Table of crystals that contain zirconium with their computed volume per atom, minimum direct gap and density

Let's start with the table. It holds the volume per atom, minimum direct gap and density of 9 crystals that contain zirconium, all computed with PBE+D3(BJ) in VASP.

| crystal | structure | volume per atom (Å³) | minimum direct gap (eV) | density (g/cm³) |
|---|---|---|---|---|
| ZrPtSe4 | P2/c | 22.5 | 0.426 | 7.4 |
| ZrHf3SeS7 | Cm | 21.9 | 0.677 | 5.9 |
| ZrHfSe3S3 | Pm | 21.5 | 0.424 | 5.8 |
| ZrZnBr2O2 | P4mm | 17.9 | 1.545 | 5.4 |
| ZrSn3SeS7 | P3m1 | 22.8 | 1.148 | 4.6 |
| Zr3Se2S4 | C2/m | 22.7 | 0.743 | 4.6 |
| Zr2SeS3 | P-3m1 | 22.2 | 1.013 | 4.5 |
| Zr2Br3Cl5 | P1 | 29.6 | 3.088 | 3.4 |
| ZrSnCl8 | P2 | 27.5 | 2.416 | 3.0 |

Roughly speaking, the crystals with the higher density are the ones with the smaller minimum direct gap, though there are exceptions. Not every pair fits. For ZrZnBr2O2 the density is 5.4 g/cm³ and for Zr2SeS3 it is 4.5 g/cm³, so ZrZnBr2O2 is ahead there. Its minimum direct gap, however, is larger: 1.545 eV for ZrZnBr2O2, 1.013 eV for Zr2SeS3. Of all the crystals here, ZrPtSe4 has the highest density, at 7.4 g/cm³, and ZrSnCl8 has the lowest, at 3.0 g/cm³. Group the crystals into those that contain selenium, 6 of them, and the others. The mean density is 5.5 g/cm³ for the first group and 3.9 g/cm³ for the second.